Listed below are 13 crystals of space group P4/mmm together with their Poisson's ratio, Young's modulus, elastic constant C13 and minimum optical phonon frequency, as calculated with PBE in Quantum ESPRESSO.

| crystal | Poisson's ratio | Young's modulus (GPa) | C13 (GPa) | min. optical phonon at Γ (cm⁻¹) |
|---|---|---|---|---|
| HfTiCN | 0.21 | 456.5 | 105.7 | 217 |
| ZrTiN2 | 0.24 | 406.1 | 115.4 | 217 |
| Al2NiRh | 0.31 | 202.1 | 149.0 | 145 |
| ScInN2 | 0.24 | 272.2 | 119.5 | 145 |
| AgMo3 | 0.35 | 160.7 | 161.1 | 137 |
| Al2RhIr | 0.30 | 249.7 | 168.5 | 117 |
| BaSrF4 | 0.30 | 69.8 | 38.7 | 101 |
| RbKH2 | 0.20 | 22.5 | 5.8 | 70 |
| CaPbS2 | 0.25 | 81.1 | 20.3 | 69 |
| Ba2NbAlO6 | 0.23 | 246.0 | 100.0 | -85 |
| BaSrSeO | 0.24 | 75.4 | 18.8 | -163 |
| ZrTiPb2O6 | 0.28 | 214.5 | 101.5 | -235 |
| RbLiH2 | 0.21 | 28.8 | 8.5 | -568 |

For the 3 crystals that contain nitrogen, the minimum optical phonon frequency averages 193 cm⁻¹. The other crystals in the table average -41 cm⁻¹. As a rule, crystals with a higher minimum optical phonon frequency also tend to have a higher elastic constant C13, though the tendency is not strict. The tendency breaks down for HfTiCN and Al2RhIr: HfTiCN has the higher minimum optical phonon frequency of the two (217 cm⁻¹ against 117 cm⁻¹), yet its elastic constant C13 (105.7 GPa) is lower than that of Al2RhIr (168.5 GPa). In phonon tables of this kind, a negative frequency should be read as an imaginary one, which tells us that the structure is not stable in this form.